### Results for crystals of three elements, volume per atom and density

Calculated here with MACE-MPA-0+D3(BJ) in MACE 0.3.16: volume per atom and density of 7 crystals of three elements, one row per crystal. The column for mean atomic mass is fixed by each formula and was not calculated.

| crystal | structure | volume per atom (Å³) | mean atomic mass (u) | density (g/cm³) |
|---|---|---|---|---|
| Ca2SiO4 | P2_1/c | 13.609 | 25 | 3.0 |
| Mg2TeSe | P3m1 | 29.479 | 64 | 3.6 |
| GaIn4P5 | R3m | 24.848 | 68 | 4.6 |
| In2AsP | P-4m2 | 27.233 | 84 | 5.1 |
| Ca4Bi2O | I4/mmm | 26.129 | 85 | 5.4 |
| ZrSnO4 | P-42_1m | 12.795 | 46 | 5.9 |
| AgInTe2 | I-42d | 33.474 | 119 | 5.9 |

Set side by side, mean atomic mass and volume per atom mostly move in the same direction, a higher mean atomic mass going with a larger volume per atom. An exception is Ca4Bi2O against Mg2TeSe. Its mean atomic mass is higher (85 u against 64 u), yet its volume per atom is smaller (26.129 Å³ against 29.479 Å³).